Calculated values of densities of states near the Fermi level are given for 6 crystals that contain selenium. The calculations used LDA+SOC in GPAW. Each structure had first been relaxed with r2SCAN+D3(BJ). Mean atomic masses are taken from the formulae, not from the calculations.

| crystal | structure | DOS within 0.2 eV of the Fermi level (states/eV per atom) | mean atomic mass (u) |
|---|---|---|---|
| NbGaTe2Se2 | P-6m2 | 1.10 | 96.0 |
| TiSe2 | P6_3/mmc | 0.48 | 68.6 |
| TiSe2 | CdI2 type | 0.35 | 68.6 |
| NbSnSe4 | C2/m | 0.45 | 87.9 |
| NbRhTe2Se2 | Pm | 0.20 | 101.5 |
| TaSnSeS3 | Pm | 0.40 | 79.1 |

The highest density of states near the Fermi level belongs to NbGaTe2Se2 and the lowest density of states near the Fermi level to NbRhTe2Se2. No clear link between the mean atomic mass and the density of states near the Fermi level appears in these data.